# Computed values of band gap and effective electron mass for crystals that contain oxygen

The table lists the band gap and effective electron mass of 11 crystals that contain oxygen, calculated with SCAN in VASP 6.6.1. Structural relaxation preceded these calculations and was performed with PBEsol. The mean atomic mass is determined by the formula and requires no calculation.

```
crystal    structure  band gap (eV)  electron mass (mₑ)  mean atomic mass (u)
HfGeO4          Pmmn          1.617                 0.3                  52.5
MgAs2O6         C2/m          2.713                 0.4                  30.0
Sr2ZrHfO6       Pmm2          4.082                 0.6                  54.1
La4Zr3O12        R-3          4.475                 1.9                  53.8
MnO             R-3m          1.745                 0.3                  35.5
ScZnAlO4         R3m          3.750                 0.4                  28.8
LuNbPb2O6      Fm-3m          2.711                 0.3                  77.8
SiSn3O8         Pmm2          1.891                 0.2                  42.7
ZrHfO4        I4_1/a          4.818                 0.9                  55.6
ScAlO3           R-3          5.121                 3.9                  24.0
KGaO2       P6_3/mmc          1.477                 0.4                  35.2
```

The table shows a tendency for the effective electron mass to rise with the band gap. Although LuNbPb2O6 has a larger band gap than KGaO2 (2.711 eV and 1.477 eV), its effective electron mass of 0.3 mₑ is smaller than the 0.4 mₑ of KGaO2. The band gap ranges from 1.477 eV for KGaO2 to 5.121 eV for ScAlO3.